For this report I calculated the elastic constant C11 and volume per atom of 13 crystals that contain lithium, using PBE in GPAW, and the results are gathered in the table below. The column for mean atomic mass follows from the formula alone and did not need any calculation.

```
crystal        structure  C11 (GPa)  volume per atom (Å³)  mean atomic mass (u)
Li3PSe4            I-42m         40                  23.6                    46
Li2ZnAl          Heusler         44                  15.1                    27
Li6CdCl8           Fm-3m         43                  19.0                    29
LiMgSb      half-Heusler         51                  21.6                    51
LiGa2Pt          Heusler        120                  14.8                    85
Na3Li3As2           P3m1         41                  21.1                    30
Li3Sb           P6_3/mmc         74                  19.8                    36
LiMgCdPd           F-43m         77                  17.2                    63
Li6MnCl8           Fm-3m         45                  18.5                    25
Li2CdPb          Heusler         42                  20.1                    83
Li6NiCl8           Fm-3m         49                  18.1                    26
Li3SbS4            P-43m         25                  29.6                    34
Na2Li2TeSe           R3m         35                  25.5                    44
```

- The elastic constant C11 is highest for LiGa2Pt, at 120 GPa, and lowest for Li3SbS4, at 25 GPa.
- There is a general tendency for the volume per atom to be smaller where the elastic constant C11 is higher.
- LiMgSb and Li6CdCl8 are a case where the tendency fails, since LiMgSb has the higher elastic constant C11 (51 GPa compared with 43 GPa) but a volume per atom that is larger (21.6 Å³ compared with 19.0 Å³).